The table lists the maximum shift of a host atom and outward shift of the neighbours of 8 point defects in crystals that contain palladium, calculated with MEAM in LAMMPS 22 Jul 2025.

```json
[
  {"crystal": "CuPd3", "crystal structure": "I4/mmm", "defect": "Pd vacancy (site 2 of 2), cell of 31 atoms", "max. shift of a host atom (Å)": 0.1, "mean outward shift of neighbours (Å)": -0.04},
  {"crystal": "Y3Pd4", "crystal structure": "R-3", "defect": "Pd vacancy (site 2 of 3), cell of 27 atoms", "max. shift of a host atom (Å)": 0.2, "mean outward shift of neighbours (Å)": -0.06},
  {"crystal": "CoPd", "crystal structure": "R-3m", "defect": "Pd-on-Co antisite, cell of 32 atoms", "max. shift of a host atom (Å)": 0.0, "mean outward shift of neighbours (Å)": 0.01},
  {"crystal": "Ni3Pd", "crystal structure": "Cu3Au type", "defect": "Pd-on-Ni antisite, cell of 32 atoms", "max. shift of a host atom (Å)": 0.0, "mean outward shift of neighbours (Å)": 0.03},
  {"crystal": "Pd", "crystal structure": "P6_3/mmc", "defect": "Pd vacancy (site 1 of 2), +1% biaxial strain in the (0001) plane, cell of 35 atoms", "max. shift of a host atom (Å)": 0.0, "mean outward shift of neighbours (Å)": -0.01},
  {"crystal": "FePd", "crystal structure": "NiAs type", "defect": "Pd vacancy, cell of 35 atoms", "max. shift of a host atom (Å)": 0.0, "mean outward shift of neighbours (Å)": -0.03},
  {"crystal": "NiPd", "crystal structure": "R-3m", "defect": "Ni-on-Pd antisite, cell of 32 atoms", "max. shift of a host atom (Å)": 0.0, "mean outward shift of neighbours (Å)": -0.03},
  {"crystal": "Co2Pd", "crystal structure": "Immm", "defect": "Pd vacancy, cell of 26 atoms", "max. shift of a host atom (Å)": 0.1, "mean outward shift of neighbours (Å)": -0.03}
]
```

Where the outward shift of the neighbours is larger, the maximum shift of a host atom tends to be smaller. The largest outward shift of the neighbours belongs to the Pd-on-Ni antisite in Ni3Pd (0.03 Å), the smallest to the Pd vacancy in Y3Pd4 (-0.06 Å).